# Calculated outward shift of the neighbours and maximum shift of a host atom of point defects in crystals that contain scandium

I ran PBEsol calculations in VASP for 8 point defects in crystals that contain scandium, and the table gives the resulting outward shift of the neighbours and maximum shift of a host atom.

| crystal | crystal structure | defect | mean outward shift of neighbours (Å) | max. shift of a host atom (Å) |
|---|---|---|---|---|
| YSc2InN4 | I-4m2 | Sc-on-In antisite, cell of 32 atoms | -0.07 | 0.07 |
| ScAlGaInO6 | R3 | Ga-on-Sc antisite, cell of 40 atoms | -0.07 | 0.09 |
| Y3Sc2InN6 | Pm | Sc-on-Y antisite (site 3 of 3), cell of 24 atoms | -0.06 | 0.07 |
| Sc2InN3 | C2/m | N vacancy (next to 2 In and 4 Sc), cell of 35 atoms | 0.05 | 0.14 |
| YSc4In2N7 | Cm | Y-on-Sc antisite (site 4 of 4), cell of 28 atoms | 0.07 | 0.08 |
| Sc3AlN4 | Pmmm | Sc vacancy (site 1 of 2), +0.75% biaxial strain in the (100) plane, cell of 31 atoms | 0.08 | 0.11 |
| Sc2AlInN4 | R-3m | Al vacancy, cell of 31 atoms | 0.13 | 0.13 |
| ScNbGe2O8 | I-4 | Ge vacancy (site 1 of 2), cell of 23 atoms | 0.22 | 0.26 |

On the whole, the outward shift of the neighbours follows the maximum shift of a host atom: where the maximum shift of a host atom is larger, the outward shift of the neighbours is usually larger too. This does not hold for the N vacancy in Sc2InN3 and the Sc vacancy in Sc3AlN4. Although the maximum shift of a host atom of the N vacancy in Sc2InN3 is larger (0.14 Å compared with 0.11 Å), its outward shift of the neighbours is smaller (0.05 Å compared with 0.08 Å). The 3 crystals that contain yttrium have a mean outward shift of the neighbours of -0.02 Å, against 0.08 Å for the others.